### Crystals of space group R-3: mean nearest-neighbour distance, density and formation energy

Here we consider 7 crystals of space group R-3 and report their mean nearest-neighbour distance, density and formation energy, which were calculated at the PET-OMat-S level with UPET 0.3.1.

```
crystal    mean nearest-neighbour distance (Å)  density (g/cm³)  formation energy (eV/atom)
CoCu5Sn6                                  2.57              8.0                      −0.029
NdMo6S8                                   2.44              5.8                      −0.936
CaLi3MnN3                                 1.94              3.0                      −0.739
InCu6AuS4                                 2.44              6.8                       0.029
Li2NbBiS6                                 2.47              3.9                      −0.543
Cu5AgSn6                                  2.64              7.8                      −0.002
Y3Pd4                                     2.87              7.9                      −0.924
```

In terms of density, the table spans from CaLi3MnN3, at 3.0 g/cm³, up to CoCu5Sn6, at 8.0 g/cm³. In most cases, a crystal with a larger mean nearest-neighbour distance than another also has a higher density. Among the departures from this tendency is Li2NbBiS6. Its mean nearest-neighbour distance of 2.47 Å exceeds the 2.44 Å of InCu6AuS4, whereas its density (3.9 g/cm³) is lower than the 6.8 g/cm³ found for InCu6AuS4. The 3 crystals that contain copper have a mean density of 7.5 g/cm³, compared with 5.2 g/cm³ for the rest.